## Work function and surface energy calculated for films with (100) faces

For 8 films with (100) faces, we calculated the work function and surface energy with PBEsol, using GPAW. The results are collected in the table below.

| crystal | crystal structure | film | work function (eV) | surface energy (J/m²) |
|---|---|---|---|---|
| PtF4(100) | Fdd2 | 7.0 Å | 8.02 | 0.9 |
| LaAgSb2(100) | P4/nmm | 8.8 Å | 3.87 | 1.0 |
| Al4Ag(100) | C2/m | 12.3 Å | 4.38 | 1.1 |
| YAlSi(100) | Cmcm | 8.0 Å | 3.58 | 1.4 |
| AlCoAg(100) | I4mm | 8.7 Å | 4.20 | 1.9 |
| TaNbC2(100) | C2/m | 4.4 Å | 3.37 | 1.9 |
| Ni4SiGe(100) | Pmn2_1 | 3.7 Å | 4.84 | 2.0 |
| RuMoGe2(100) | P2_1 | 14.7 Å | 4.63 | 2.3 |

The work function ranges from 3.37 eV for TaNbC2(100) to 8.02 eV for PtF4(100). The work function does not follow the surface energy in any evident way here.